For this exercise I calculated the minimum direct gap and effective electron mass of 15 crystals of space group Pm with r2SCAN, running the unnamed code, and collected the results in the table below. I took crystal structures that had already been relaxed with PBEsol. The mean atomic mass in the table is not a result of the calculations. It follows from the formula alone.

<table>
<tr><th>crystal</th><th>minimum direct gap (eV)</th><th>electron mass (mₑ)</th><th>mean atomic mass (u)</th></tr>
<tr><td>Li4Mg2SiGeO8</td><td>5.035</td><td>0.5</td><td>19.07</td></tr>
<tr><td>Li4Zn2SiGeO8</td><td>4.201</td><td>0.4</td><td>24.20</td></tr>
<tr><td>BaCaZr2O6</td><td>4.063</td><td>0.6</td><td>45.59</td></tr>
<tr><td>La2LuScO6</td><td>3.992</td><td>0.7</td><td>59.37</td></tr>
<tr><td>HfSi3Ge2N8</td><td>3.161</td><td>0.4</td><td>37.15</td></tr>
<tr><td>WSiO5</td><td>3.005</td><td>2.4</td><td>41.70</td></tr>
<tr><td>BaCaTi2O6</td><td>2.737</td><td>0.7</td><td>36.91</td></tr>
<tr><td>Li4Hg2SiGeO8</td><td>2.355</td><td>0.4</td><td>41.10</td></tr>
<tr><td>BaCaSn2O6</td><td>2.176</td><td>0.2</td><td>51.08</td></tr>
<tr><td>Hf2GeN4</td><td>1.738</td><td>0.4</td><td>69.38</td></tr>
<tr><td>Al4Ga4As5P3</td><td>1.485</td><td>0.2</td><td>53.40</td></tr>
<tr><td>ZrSn2N4</td><td>1.156</td><td>0.3</td><td>54.95</td></tr>
<tr><td>HfSn2N4</td><td>1.133</td><td>0.2</td><td>67.42</td></tr>
<tr><td>GeSn2N4</td><td>0.892</td><td>0.2</td><td>52.30</td></tr>
<tr><td>Sn2CN4</td><td>0.406</td><td>0.2</td><td>43.64</td></tr>
</table>

Of all entries, Li4Mg2SiGeO8 has the largest minimum direct gap, at 5.035 eV, and Sn2CN4 the smallest, at 0.406 eV. As a rule, where the effective electron mass is larger, the minimum direct gap is larger too. Among the exceptions I count BaCaTi2O6 and Li4Zn2SiGeO8. Here the crystal with the larger effective electron mass, BaCaTi2O6 (0.7 mₑ against 0.4 mₑ), has the smaller minimum direct gap (2.737 eV against 4.201 eV). Another pair that breaks the pattern is WSiO5 and Li4Mg2SiGeO8. Of the two, WSiO5 has the larger effective electron mass (2.4 mₑ against 0.5 mₑ), but its minimum direct gap of 3.005 eV is smaller than the 5.035 eV found for Li4Mg2SiGeO8. Averaged over the 5 crystals that contain tin, the minimum direct gap is 1.153 eV, against 3.177 eV for the rest.